# Results for crystals of three elements: effective electron mass, band gap and effective hole mass

This memo collects calculated effective electron mass, band gap and effective hole mass for 6 crystals of three elements. The calculations were run with PBEsol+D3(BJ) in PySCF. The calculations were performed on crystal structures previously relaxed with PBE+D3(BJ). The mean atomic mass column follows from the chemical formula and does not depend on the calculations.

| crystal | structure | mean atomic mass (u) | electron mass (mₑ) | band gap (eV) | hole mass (mₑ) |
|---|---|---|---|---|---|
| In4SeS3 | P3m1 | 79 | 0.1 | 0.50 | 0.18 |
| SnSeS | P3m1 | 77 | 0.3 | 0.63 | 0.63 |
| As4Se3S3 | Cm | 63 | 0.3 | 0.74 | 0.34 |
| Al4SeS3 | P3m1 | 35 | 0.5 | 1.11 | 0.53 |
| CdHgBr4 | C2/m | 105 | 0.3 | 1.68 | 0.93 |
| BiSbI6 | R3 | 137 | 0.5 | 2.06 | 1.23 |

In most cases, a larger effective hole mass goes together with a larger band gap. One exception: SnSeS has a larger effective hole mass than As4Se3S3 (0.63 mₑ against 0.34 mₑ), while the band gap of SnSeS is smaller (0.63 eV against 0.74 eV).